# A comparison of density, formation energy and mean nearest-neighbour distance across crystals that contain selenium

This section turns to 10 crystals that contain selenium, whose density, formation energy and mean nearest-neighbour distance were computed with rSCAN as implemented in VASP 6.6.1 and are listed in the table that follows.

| crystal | structure | density (g/cm³) | formation energy (eV/atom) | mean nearest-neighbour distance (Å) |
|---|---|---|---|---|
| MgCu2Se2 | P-4m2 | 5.26 | -0.576 | 2.5173 |
| CaZnSe2 | P3m1 | 3.83 | -1.310 | 2.5466 |
| GaHgSbSe | R3m | 6.69 | -0.295 | 2.5632 |
| Ge2SeS | P4/mmm | 5.08 | -0.135 | 2.7573 |
| Ge4Se3S | Pm-3m | 5.38 | -0.137 | 2.7844 |
| GeSb2Se4 | I-4m2 | 5.74 | -0.145 | 2.8179 |
| HgPbSe2 | R-3m | 8.86 | -0.371 | 2.9468 |
| Sn3TeSe2 | P-3m1 | 6.17 | -0.360 | 3.0431 |
| Pb4Se3S | Pm-3m | 7.97 | -0.672 | 3.0581 |
| PbSe | CsCl type | 8.99 | -0.423 | 3.2497 |

The density and the mean nearest-neighbour distance broadly move together in this set, so that crystals with a higher density mostly show a larger mean nearest-neighbour distance as well. The comparison between GaHgSbSe and Ge4Se3S does not fit this picture. The density of GaHgSbSe is 6.69 g/cm³, higher than the 5.38 g/cm³ of Ge4Se3S, but the mean nearest-neighbour distance of GaHgSbSe is smaller, at 2.5632 Å compared with 2.7844 Å. The 3 crystals that contain lead have a mean density of 8.61 g/cm³, while the remaining ones have a mean of 5.45 g/cm³. The highest density in the table is found for PbSe, namely 8.99 g/cm³, and the lowest for CaZnSe2, namely 3.83 g/cm³.